Below are 10 films that contain oxygen. For each one, SIESTA calculations at the PW91 level give the mean nearest-neighbour distance, electron affinity and ionisation energy shown.

| crystal | crystal structure | film | mean nearest-neighbour distance (Å) | electron affinity (eV) | ionisation energy (eV) |
|---|---|---|---|---|---|
| GeO2(0001) | P3_121 | 11.5 Å | 1.7776 | 5.1 | 8.2 |
| SnO2(100) | rutile | 4.8 Å | 2.0636 | 6.4 | 7.8 |
| YTaO4(010) | P2/c | 16.3 Å | 1.9758 | 3.3 | 7.4 |
| Al2O3(100) | C2/m | 11.6 Å | 1.8050 | 2.8 | 7.1 |
| HfO2(100) | Pca2_1 | 10.5 Å | 2.0154 | 2.9 | 7.0 |
| TiO2(001) | P4_2/mnm | 5.9 Å | 1.8019 | 4.1 | 6.8 |
| MnO2(100) | rutile | 4.5 Å | 1.8247 | 6.5 | 6.6 |
| LuScO3(001) | – | 12 Å, O at the surface | 2.1136 | 2.1 | 5.9 |
| MgO(001) | rock salt | 4.2 Å | 2.1313 | 1.6 | 5.2 |
| ZnCdO2(110) | P4/mmm | 4.5 Å | 2.1630 | 4.5 | 4.6 |

The ionisation energy and the mean nearest-neighbour distance mostly move in opposite directions: where the ionisation energy is higher, the mean nearest-neighbour distance is usually smaller. SnO2(100) does not fit this tendency: its ionisation energy is higher than that of TiO2(001) (7.8 eV against 6.8 eV), yet its mean nearest-neighbour distance is larger, 2.0636 Å against 1.8019 Å. Compare HfO2(100) and MnO2(100) as well. Of the two, HfO2(100) shows the higher ionisation energy, 7.0 eV against 6.6 eV, and still its mean nearest-neighbour distance of 2.0154 Å is larger than the 1.8247 Å of MnO2(100).